We calculated the density, mean nearest-neighbour distance and formation energy of 15 crystals of space group Cm with PET-OMAD-S as implemented in UPET, and the values are collected in the table.

| crystal | density (g/cm³) | mean nearest-neighbour distance (Å) | formation energy (eV/atom) |
|---|---|---|---|
| B4PN3 | 3.32 | 1.62 | -0.6678 |
| NaLiSi2Ge2N6 | 3.94 | 1.82 | -0.7783 |
| AlIn2AsP2 | 4.45 | 2.46 | -0.2918 |
| Si3SnC4 | 4.49 | 1.80 | 0.7202 |
| Al2GaIn2As4P | 4.69 | 2.46 | -0.3139 |
| Zn3Cd3SeS5 | 4.77 | 2.38 | -0.6866 |
| Al2In3As4P | 4.78 | 2.47 | -0.2926 |
| AlGaIn4Sb2P4 | 4.87 | 2.47 | -0.2014 |
| Al2CdSnSb4 | 5.09 | 2.70 | -0.0378 |
| ZrSiGe4Sn2 | 5.46 | 2.50 | 0.0517 |
| Zn2Cd2HgSe3S2 | 5.85 | 2.45 | -0.5603 |
| HfCu2HgSeS3 | 6.66 | 2.34 | -0.6060 |
| ZrNbV4 | 7.03 | 2.63 | 0.0222 |
| Sc4Zn4Cd2PdPt | 7.74 | 2.70 | -0.5236 |
| Pd8Ge4SnPb3 | 10.85 | 2.58 | -0.4263 |

- The density ranged from 3.32 g/cm³ for B4PN3 to 10.85 g/cm³ for Pd8Ge4SnPb3.
- On the whole, the mean nearest-neighbour distance and the density rose together: crystals whose mean nearest-neighbour distance was larger mostly also had a higher density.
- The trend was broken by Al2In3As4P and HfCu2HgSeS3: although the mean nearest-neighbour distance was larger for Al2In3As4P (2.47 Å) than for HfCu2HgSeS3 (2.34 Å), the density of Al2In3As4P was lower, at 4.78 g/cm³ against 6.66 g/cm³.
- An additional deviation was observed between AlGaIn4Sb2P4 and Zn2Cd2HgSe3S2. Compared with Zn2Cd2HgSe3S2, AlGaIn4Sb2P4 showed a larger mean nearest-neighbour distance (2.47 Å against 2.45 Å), while its density was lower (4.87 g/cm³ against 5.85 g/cm³).